**Density of states near the Fermi level and work function for a set of films that contain silicon**

The following table gathers calculated density of states near the Fermi level and work function for 8 films that contain silicon. The calculations were performed in VASP at the PBEsol level. The calculations start from structures that had been relaxed with PBE.

```
crystal	crystal structure	film	DOS within 0.2 eV of the Fermi level (states/eV per atom)	work function (eV)
Si4Ge2SnC3(11-20)	R3m	5.3 Å	0.231	4.5
LuSi2(11-20)	P6/mmm	10.2 Å	0.336	3.9
Pd2SiGe(100)	Pmn2_1	8.7 Å	0.412	4.7
CoSi2(111)	fluorite	15.5 Å	0.465	5.1
HfSi(11-20)	NiAs type	9.3 Å	0.514	4.4
PdPtSi2(100)	Pmn2_1	3.6 Å	0.650	4.9
ZrHf2TaSi4(010)	–	11 Å, Ta at the surface	0.662	4.5
Re2SiGe(100)	P2_1	9.7 Å	0.707	4.6
```

The extremes of work function are found in CoSi2(111) (5.1 eV) and LuSi2(11-20) (3.9 eV). The work function does not appear to follow the density of states near the Fermi level in any consistent way here.